## Table of net spin moment per atom and band gap on the k-point mesh for crystals of four elements

For 15 crystals of four elements, we calculated the net spin moment per atom and band gap on the k-point mesh with r2SCAN, using VASP, and collect the results in the following table. We did not relax the structures again. They had already been relaxed with PBE+U. Gaps under 0.1 eV are given as zero. Unlike the other columns, the mean atomic mass does not come from the calculations but simply from the formula.

| crystal | net moment per atom (μB) | mean atomic mass (u) | gap on the k-point mesh (eV) |
|---|---|---|---|
| Ba2SrV6O15 (C2) | 0.0 | 37.83 | 0.36 |
| Sr2Cr2SiO7 (P2_1) | 0.0 | 34.94 | 1.99 |
| Cs2VCuO4 (Cmc2_1) | 0.0 | 55.54 | 1.91 |
| Ca3FeO4F (I4/mcm) | 0.0 | 28.79 | 2.45 |
| Mn9ZnCo2O16 (C2) | 0.0 | 33.35 | 0.76 |
| Hf4Ni3PbO12 (Pm) | 0.1 | 64.46 | 1.65 |
| VFeO2F4 (P3_1) | 0.2 | 26.85 | 1.28 |
| BaNb2Ni2O9 (Cmc2_1) | 0.2 | 41.75 | 0.00 |
| V2NiP2O10 (P2_1/c) | 0.3 | 25.50 | 0.73 |
| Zn3CrInO6 (R3m) | 0.3 | 41.72 | 0.00 |
| Li2MgMnF7 (Ima2) | 0.4 | 20.56 | 0.97 |
| Mg2VMn2O8 (Pmn2_1) | 0.5 | 25.96 | 0.56 |
| VMn3P4O16 (Pm) | 0.6 | 24.82 | 0.00 |
| Cs2Fe3SnF12 (R-3m) | 0.7 | 43.34 | 0.22 |
| NaMn3Fe2O8 (R3m) | 0.8 | 30.53 | 0.00 |

In most cases, a larger band gap on the k-point mesh goes together with a smaller net spin moment per atom. A comparison of VFeO2F4 with Ba2SrV6O15 runs against this tendency: VFeO2F4 has a larger band gap on the k-point mesh (1.28 eV against 0.36 eV), and yet its net spin moment per atom, 0.2 μB, is larger than the 0.0 μB of Ba2SrV6O15.